## Point defects in crystals that contain titanium: calculated density of states near the Fermi level and distance to the site's neighbours

For this exercise we took 10 point defects in crystals that contain titanium and calculated their density of states near the Fermi level and distance to the site's neighbours with rev-vdW-DF2, using VASP. The results are in the table.

\begin{tabular}{lrrrr}
\hline
crystal & crystal structure & defect & DOS within 0.4 eV of the Fermi level (states/eV per atom) & mean distance to neighbours (Å) \\
\hline
ZrTiSeS3 & P3m1 & Bi-doped, cell of 24 atoms & 0.4 & 3.1057 \\
TiMo3Te6Se2 & P3m1 & 16.7\% Sb & 0.4 & 3.0504 \\
Ti & P6/mmm & 11.1\% Sc & 1.2 & 2.9017 \\
TiMoTe2Se2 & P3m1 & 25\% I & 0.7 & 2.8390 \\
Ti2WMoTe8 & P3m1 & I-doped, cell of 36 atoms & 0.4 & 2.8191 \\
TiMoTe4 & P-6m2 & 25\% Sb, +1.5\% biaxial strain in the (0001) plane & 0.8 & 2.7555 \\
TiPbSe3 & R3m & 14.3\% Nb & 0.5 & 2.6378 \\
ZrTiTeSe3 & Pm & Al-doped, cell of 24 atoms & 0.3 & 2.6353 \\
HfTiTe2Se2 & Pm & As-doped, cell of 24 atoms & 0.3 & 2.5938 \\
TiCl3 & R-3 & 12.5\% Co & 0.6 & 2.4205 \\
\hline
\end{tabular}

The distance to the site's neighbours was largest for Bi-doped ZrTiSeS3 at 3.1057 Å and smallest for TiCl3 with 12.5% Co at 2.4205 Å. We also compared the density of states near the Fermi level with the distance to the site's neighbours, but in this table the two showed no clear relation.